For 8 films that contain sulfur I ran LDA calculations in PySCF 2.15.1 to get the electron affinity, minimum direct gap and ionisation energy. The values are in the table. Geometries: relaxed earlier with PBE, then kept fixed for these calculations.

```
crystal,crystal structure,film,electron affinity (eV),minimum direct gap (eV),ionisation energy (eV)
SnSeS(110),Imma,5.4 Å,5.10,0.8,5.77
Sn2SeS(100),Pmn2_1,6.2 Å,4.62,1.0,5.45
Pb2TeS(11-20),R-3m,4.4 Å,3.73,1.5,5.14
SnPbSeS(11-20),R3m,4.3 Å,3.80,1.4,5.04
Al2SeS(100),Pmn2_1,5.6 Å,4.49,1.0,5.02
Ge2SnTe2S(010),Cm,8.4 Å,4.19,0.9,4.98
Pb4SeS3(10-10),R-3m,6.2 Å,4.57,0.4,4.95
SnPb2Se2S(11-20),P3m1,8.6 Å,3.97,1.1,4.85
```

- The minimum direct gap of Pb2TeS(11-20), 1.5 eV, is the largest minimum direct gap here, while that of Pb4SeS3(10-10), 0.4 eV, is the smallest minimum direct gap.
- As a rough rule, a larger electron affinity comes with a smaller minimum direct gap in these crystals.
- One exception is Sn2SeS(100): its electron affinity is larger than that of Ge2SnTe2S(010) (4.62 eV against 4.19 eV), yet its minimum direct gap is larger (1.0 eV against 0.9 eV).